For 14 crystals that contain arsenic, the minimum direct gap and effective electron mass were computed with PBEsol, using GPAW 26.7.0. The results are given in the table. Structural relaxation was done beforehand with PBE. No calculation was needed for the mean atomic mass, since it follows from the formula.

| crystal | mean atomic mass (u) | minimum direct gap (eV) | electron mass (mₑ) |
|---|---|---|---|
| SrAs2H4O8 (P-1) | 24.63 | 3.845 | 0.52 |
| Al3SbAs2O12 (C2) | 30.25 | 3.146 | 0.93 |
| GaAsO4 (P3_121) | 34.77 | 3.117 | 0.44 |
| Sb2AsPO8 (C2) | 39.78 | 3.477 | 0.98 |
| Al2AsP (R3m) | 39.96 | 2.033 | 0.32 |
| Ca2Li2SbAs (P4mm) | 48.45 | 1.116 | 0.58 |
| Al4SbAs2P (Amm2) | 51.31 | 0.620 | 0.14 |
| Bi2AsPO8 (C2) | 54.32 | 3.361 | 0.88 |
| Al5GaAs6 (P3m1) | 54.51 | 1.131 | 0.09 |
| Ga2AsP (R3m) | 61.34 | 0.715 | 0.06 |
| AlGa2As3 (R3) | 65.20 | 0.480 | 0.04 |
| Al3Ga2Sb2As3 (Cm) | 68.87 | 0.412 | 0.05 |
| GaBSbAs (R3m) | 69.30 | 0.699 | 0.30 |
| AlGa2SbAs2 (Cm) | 73.01 | 0.323 | 0.03 |

Crystals with a larger effective electron mass mostly have a larger minimum direct gap as well, though this is a tendency and not a strict rule. Compare Al3SbAs2O12 with SrAs2H4O8. Although Al3SbAs2O12 has the larger effective electron mass (0.93 mₑ versus 0.52 mₑ), its minimum direct gap of 3.146 eV is smaller than the 3.845 eV of SrAs2H4O8. Averaged over the 5 crystals that contain oxygen, the effective electron mass is 0.75 mₑ. For the remaining crystals the mean is 0.18 mₑ.